**Calculated density, formation energy and volume per atom for crystals of space group Amm2**

Below are the density, formation energy and volume per atom of 9 crystals of space group Amm2, all calculated with PBEsol using VASP.

| crystal | density (g/cm³) | formation energy (eV/atom) | volume per atom (Å³) |
|---|---|---|---|
| Ca2GaPb | 5.24 | -0.52 | 28.30 |
| SrLaSn8 | 7.13 | -0.45 | 27.39 |
| ScTaPb2 | 11.96 | 0.16 | 22.22 |
| Si5Ge3 | 3.55 | 0.01 | 20.96 |
| ZrWSi3Ge | 7.94 | -0.36 | 15.05 |
| Pd5PtGe3 | 11.75 | -0.56 | 14.85 |
| In2B2PN3 | 5.45 | 0.16 | 12.35 |
| YAlInN3 | 6.13 | -0.79 | 12.31 |
| Ni2CuAg | 9.87 | 0.18 | 12.15 |

The formation energy is highest for Ni2CuAg (0.18 eV/atom) and lowest for YAlInN3 (-0.79 eV/atom). The volume per atom does not follow the formation energy in any clear way here.